Point defects in crystals that contain antimony: calculated change in volume per atom and distance to the site's neighbours

This screening covered 10 point defects in crystals that contain antimony. Their change in volume per atom and distance to the site's neighbours were computed with PET-OMAD-S in UPET and are collected in the table.

| crystal | crystal structure | defect | change in volume (%) | mean distance to neighbours (Å) |
|---|---|---|---|---|
| Ti2SbP | P6_3/mmc | 12.5% Cd | 0.018 | 2.86 |
| Al3GaSb4 | P-4m2 | Ge-doped, cell of 32 atoms | −1.182 | 2.46 |
| AlGa5Sb6 | P3m1 | Si-doped, cell of 36 atoms | −1.469 | 2.42 |
| In4SbAs3 | P-42m | 8.33% Se, +3% biaxial strain in the (001) plane | 0.315 | 2.79 |
| Al2SbAs | R3m | 12.5% Si | −1.415 | 2.42 |
| In7Sb3As4 | C2 | Sn-doped, cell of 28 atoms | 0.101 | 2.77 |
| AlSb | wurtzite | Te-doped, +2.25% biaxial strain in the (0001) plane, cell of 36 atoms | −0.027 | 2.78 |
| GaInSb2 | Cm | 8.33% Te | 0.540 | 2.82 |
| B2SbAs | P-4m2 | 10% Ge | −0.059 | 2.11 |
| InAlSb2 | R3m | Cd-doped, cell of 28 atoms | 0.868 | 2.79 |

The largest distance to the site's neighbours in the table, 2.86 Å, is found for Ti2SbP with 12.5% Cd. At the other end, B2SbAs with 10% Ge has the smallest distance to the site's neighbours, 2.11 Å. Crystals with a larger distance to the site's neighbours tend to have a larger change in volume per atom as well, though not without exceptions. Ti2SbP with 12.5% Cd goes against the trend when set beside Cd-doped InAlSb2. Its distance to the site's neighbours is larger, 2.86 Å against 2.79 Å, while its change in volume per atom is smaller, 0.018 % against 0.868 %.